### Crystals that contain sulfur: density and volume per atom

This exercise uses 12 crystals that contain sulfur. Their density and volume per atom come from calculations with PET-OMAD-S in UPET.

| crystal | structure | density (g/cm³) | volume per atom (Å³) |
|---|---|---|---|
| Al2W2SO7 | Imm2 | 7.07 | 11.1 |
| MgNi4S6 | R-3 | 4.79 | 14.2 |
| Cu2GeS3 | Imm2 | 4.57 | 17.9 |
| SrLi2GeS4 | I-42m | 3.08 | 20.4 |
| YTaS4 | P2/c | 5.23 | 21.1 |
| ScAsS2 | C2/c | 3.61 | 21.1 |
| Mg2AlIn3S8 | R-3m | 3.76 | 21.3 |
| Cd8Te7S | Pmmm | 7.26 | 26.1 |
| Cd3TeS2 | P3m1 | 5.30 | 27.6 |
| Ba3WS6 | Fm-3m | 4.62 | 28.3 |
| Mg4Te2SeS | Pm | 3.39 | 28.4 |
| CsK2La3S6 | C2/m | 3.86 | 29.4 |

Compare the volume per atom with the density. No clear pattern appears. Density in g/cm³ is 1.6605 times the mean atomic mass in u, divided by the volume per atom in Å³. The density ranges from 3.08 g/cm³ for SrLi2GeS4 to 7.26 g/cm³ for Cd8Te7S. A calculation like this does not show that a crystal can be made. Some of these crystals exist only on paper.